Below are calculated volume per atom and Fermi velocity for 12 crystals that contain zirconium. Method: PBE, program: CP2K 2026.2. Mean atomic mass comes from the formula alone, not from the calculations.

```
crystal   structure  volume per atom (Å³)  mean Fermi velocity (×10⁵ m/s)  mean atomic mass (u)
ZrVC2          R-3m                10.883                           3.973                 41.55
ZrCrN2        P-6m2                10.364                           1.613                 42.81
ZrNbN2         P3m1                14.305                           2.623                 53.04
ZrTiSiGe       Pmmm                17.350                           3.567                 59.95
ZrTaCN          R3m                11.645                           7.497                 74.55
ZrGe      rock salt                20.708                           4.624                 81.93
ScZrTaV        Pmm2                19.226                           3.041                 92.02
Zr2HfAl     Heusler                20.828                           2.545                 96.98
SrZrSb2        R-3m                30.805                           5.756                105.59
ZrHfAlPt      F-43m                18.267                           2.351                122.94
ZrTaZnPt       P4mm                17.633                           3.695                133.16
ZrOs      CsCl type                17.773                           9.300                140.73
```

Of all the crystals here, ZrCrN2 has the smallest volume per atom, 10.364 Å³, and SrZrSb2 the largest, 30.805 Å³. On the whole, volume per atom goes up with mean atomic mass: where the mean atomic mass is higher, the volume per atom tends to be larger too. ZrTaZnPt and ZrGe go against this. ZrTaZnPt has the higher mean atomic mass of the two (133.16 u against 81.93 u), yet its volume per atom is smaller: 17.633 Å³ against 20.708 Å³. The same thing happens with ZrOs and Zr2HfAl. With 140.73 u, ZrOs has the higher mean atomic mass (against 96.98 u for Zr2HfAl), but its volume per atom is smaller: 17.773 Å³ against 20.828 Å³. 3 of the crystals contain nitrogen. Their volume per atom averages 12.105 Å³, while the others come to 19.275 Å³.